Minimum direct gap and electron affinity for a set of sheets that contain oxygen

The table below lists the minimum direct gap and electron affinity of 7 sheets that contain oxygen, all calculated with PBE+D3 in CP2K.

```
crystal	form	minimum direct gap (eV)	electron affinity (eV)
AlHO2	single layer	4.643	1.13
Ge2CO2	2 layers	1.555	6.05
PbO	single layer	2.800	2.10
AlClO	2 layers	6.058	2.13
Bi2S2O	single layer	0.994	4.18
SnO	2 layers	2.246	3.37
ZnSn2O3	2 layers	1.292	3.01
```

Of the crystals listed, AlClO has the largest minimum direct gap (6.058 eV) and Bi2S2O the smallest (0.994 eV). There is a tendency, rather than a strict rule, for a larger electron affinity to accompany a smaller minimum direct gap. The trend does not hold for Ge2CO2 and Bi2S2O. Although the electron affinity of Ge2CO2 is larger (6.05 eV against 4.18 eV), its minimum direct gap of 1.555 eV is larger than the 0.994 eV of Bi2S2O. The crystals PbO and AlClO have nearly the same electron affinity (2.10 eV and 2.13 eV) but clearly different minimum direct gaps (2.800 eV and 6.058 eV).